For 17 crystals of three elements, the densities of states near the Fermi level given here were obtained from AM05 calculations carried out with Elk. Before these calculations, all structures were relaxed with r2SCAN. The mean atomic mass listed in the table is not a result of the calculations but follows directly from the chemical formula.

| crystal | DOS within 0.2 eV of the Fermi level (states/eV per atom) | mean atomic mass (u) |
|---|---|---|
| ZrTi4N5 (Immm) | 0.41 | 35 |
| KPdF3 (cubic perovskite) | 0.26 | 41 |
| Al4CoNi3 (Pmmm) | 0.49 | 43 |
| TiMoN2 (P6_3/mmc) | 0.43 | 43 |
| SrCuO2 (P4/mmm) | 0.18 | 46 |
| Mg2CuGe (F-43m) | 0.43 | 46 |
| VAlFe2 (Heusler) | 0.12 | 47 |
| MnAlNi2 (Heusler) | 0.68 | 50 |
| MnAlCu2 (Heusler) | 0.34 | 52 |
| ZrMoS4 (Cmmm) | 0.77 | 53 |
| MoPbS4 (Cmmm) | 0.52 | 72 |
| TiCu6W (Pmm2) | 0.39 | 77 |
| Cu4TeSe5 (I4/m) | 0.51 | 78 |
| BaPtSi3 (I4mm) | 0.34 | 83 |
| Hf4CN3 (Pm-3m) | 0.27 | 96 |
| AuPdSn2 (P-3m1) | 0.36 | 135 |
| PtSiPb (half-Heusler) | 0.41 | 143 |

The density of states near the Fermi level ranges from 0.12 states/eV per atom for VAlFe2 up to 0.77 states/eV per atom for ZrMoS4. Within this set, knowing the density of states near the Fermi level of a crystal says little about its mean atomic mass. For the 3 crystals that contain molybdenum, the mean density of states near the Fermi level comes to 0.57 states/eV per atom, and for the others to 0.37 states/eV per atom.